# Table of volume per atom, density and band gap for crystals of space group Cmcm that contain sulfur

Below are the volume per atom, density and band gap of 6 crystals of space group Cmcm that contain sulfur. Every value was computed with PBE+D3(BJ) using VASP. Band gaps calculated with PBE+D3(BJ) are usually smaller than measured ones.

\begin{tabular}{lrrr}
\hline
crystal & volume per atom (Å³) & density (g/cm³) & band gap (eV) \\
\hline
Ta2NiS5 & 18.89 & 6.38 & 0.00 \\
LiAgS & 17.58 & 4.62 & 1.46 \\
CuBiSCl2 & 21.26 & 5.87 & 0.68 \\
WMo3S8 & 17.30 & 5.82 & 0.78 \\
CuAgS & 17.45 & 6.45 & 0.51 \\
AgAuS & 19.69 & 9.47 & 0.47 \\
\hline
\end{tabular}

The band gap is largest for LiAgS and smallest for Ta2NiS5, at 1.46 eV and 0.00 eV respectively. Crystals with a larger band gap mostly show a lower density, with some exceptions. Comparing CuAgS and Ta2NiS5 shows an exception. The band gap is larger for CuAgS (0.51 eV) than for Ta2NiS5 (0.00 eV). The density, however, is higher for CuAgS (6.45 g/cm³) than for Ta2NiS5 (6.38 g/cm³).